Here are 7 crystals of the Cu3Au type, each with its maximum atomic spin moment, lattice parameter a and minimum optical phonon frequency. The numbers come from calculations with HSE06, run in the unnamed code.

\begin{tabular}{lrrr}
\hline
crystal & max. spin moment of an atom (μB) & a (Å) & min. optical phonon at Γ (cm⁻¹) \\
\hline
CoCu3 & 2.00 & 3.6554 & 168 \\
CoAg3 & 2.05 & 4.0538 & 109 \\
CoNi3 & 2.14 & 3.5373 & 198 \\
VAu3 & 2.74 & 4.1201 & 74 \\
Fe3As & 3.12 & 3.7401 & 185 \\
Fe3Pt & 3.31 & 3.7796 & 135 \\
FeNi3 & 3.57 & 3.5581 & 213 \\
\hline
\end{tabular}

Crystals with a higher minimum optical phonon frequency tend to have a smaller lattice parameter a. Compare Fe3As with CoCu3. The minimum optical phonon frequency is 185 cm⁻¹ for Fe3As and 168 cm⁻¹ for CoCu3. The lattice parameter a is 3.7401 Å for Fe3As and 3.6554 Å for CoCu3. So Fe3As has the higher minimum optical phonon frequency but the larger lattice parameter a. VAu3 has the largest lattice parameter a in the table. The smallest belongs to CoNi3.